Calculated values of density of states near the Fermi level, surface energy and work function for 8 films with (010) faces that contain carbon follow. Method: PBEsol, program: GPAW 26.7.0.

```
crystal           crystal structure    film  DOS within 0.2 eV of the Fermi level (states/eV per atom)  surface energy (J/m²)  work function (eV)
NbVC(010)                    P2_1/m   7.5 Å                                                       0.80                  3.308                3.51
ZrHf3CN(010)                   Amm2  11.3 Å                                                       0.72                  2.308                3.46
Hf2TiMoC4(010)                 C2/m   6.3 Å                                                       0.40                  3.409                3.76
Ta4VC5(010)                    Immm   4.4 Å                                                       0.40                  1.918                3.44
Ti4CN3(010)                    C2/m   7.5 Å                                                       0.40                  3.238                3.38
IrCS4(010)                   P2_1/c   8.5 Å                                                       0.33                  0.637                5.01
SiGe3SnPb2C(010)               Amm2  20.7 Å                                                       0.30                  0.820                4.41
Ge7C(010)                        Cm   5.7 Å                                                       0.29                  0.910                4.82
```

The surface energy is highest for Hf2TiMoC4(010) at 3.409 J/m² and lowest for IrCS4(010) at 0.637 J/m². Crystals with a higher density of states near the Fermi level mostly have a higher surface energy as well. Counterexample: ZrHf3CN(010), density of states near the Fermi level 0.72 states/eV per atom, surface energy 2.308 J/m², against Hf2TiMoC4(010), density of states near the Fermi level 0.40 states/eV per atom, surface energy 3.409 J/m². The density of states near the Fermi level is higher for ZrHf3CN(010), the surface energy lower.